Using MACE 0.3.16 at the MACE-MPA-0 level, the formation energy, volume per atom and density were worked out for 11 crystals of space group P6_3/mmc, as the table shows. No calculation was needed for the mean atomic mass, which followed from each formula.

| crystal | formation energy (eV/atom) | volume per atom (Å³) | density (g/cm³) | mean atomic mass (u) |
|---|---|---|---|---|
| BaMnS3 | -1.212 | 22.1 | 4.3 | 57.7 |
| Zr2AlN | -1.088 | 16.5 | 5.6 | 55.9 |
| Ta3AlC2 | -0.614 | 13.1 | 12.5 | 99.0 |
| HfAl2 | -0.447 | 17.4 | 7.4 | 77.5 |
| CrWN2 | -0.384 | 9.4 | 11.7 | 66.0 |
| NiPdGe | -0.245 | 13.8 | 9.5 | 79.2 |
| CaMg2 | -0.115 | 28.4 | 1.7 | 29.6 |
| SrMg2 | -0.100 | 31.5 | 2.4 | 45.4 |
| BaMg2 | -0.083 | 33.7 | 3.1 | 62.0 |
| RuSi | -0.083 | 17.0 | 6.3 | 64.6 |
| Cr2AlSi | 0.017 | 12.4 | 5.3 | 39.8 |

Broadly, the crystals with the larger volumes per atom were those with the lower densities. A counterexample came from HfAl2 and Cr2AlSi: with 17.4 Å³ the volume per atom of HfAl2 was larger than the 12.4 Å³ of Cr2AlSi, but its density of 7.4 g/cm³ was higher than 5.3 g/cm³. HfAl2 was denser than Cr2AlSi even though its atoms took up more room. The reason was mass: its atoms averaged 77.5 u, against 39.8 u for Cr2AlSi. Since density is the mean atomic mass divided by the volume per atom, the heavier atoms more than made up for the extra space. The volume per atom ranged from 9.4 Å³ for CrWN2 to 33.7 Å³ for BaMg2.